### Crystals of three elements: maximum instantaneous d-shell moment, Sommerfeld coefficient and quasiparticle mass enhancement

The table lists the maximum instantaneous d-shell moment, Sommerfeld coefficient and quasiparticle mass enhancement of 8 crystals of three elements, calculated with PBEsol+DMFT in w2dynamics 1.1.5 on the bands of Quantum ESPRESSO 7.5. Structure relaxation had been done beforehand with PBEsol. DMFT describes the paramagnet at 600 K.

```
crystal,structure,max. instantaneous moment of a d shell (μB),Sommerfeld coefficient γ (mJ/(K²·mol of atoms)),mass enhancement
CaMn2P2,P-3m1,2.534,12.8,3.656
CsFeSb,P4/nmm,2.292,7.5,3.054
CsVSb,P4/nmm,2.289,6.7,2.438
MnCrB2,I-4m2,2.123,5.0,2.261
Cr2PtW,Ama2,2.166,5.4,1.596
MnCrB2,P2/c,2.010,3.3,1.568
ZrFePb,Ima2,1.831,2.2,1.434
HfPdSi,Pnma,0.802,0.1,1.008
```

Whichever of maximum instantaneous d-shell moment and Sommerfeld coefficient is used to sort the table, the sequence of crystals is the same.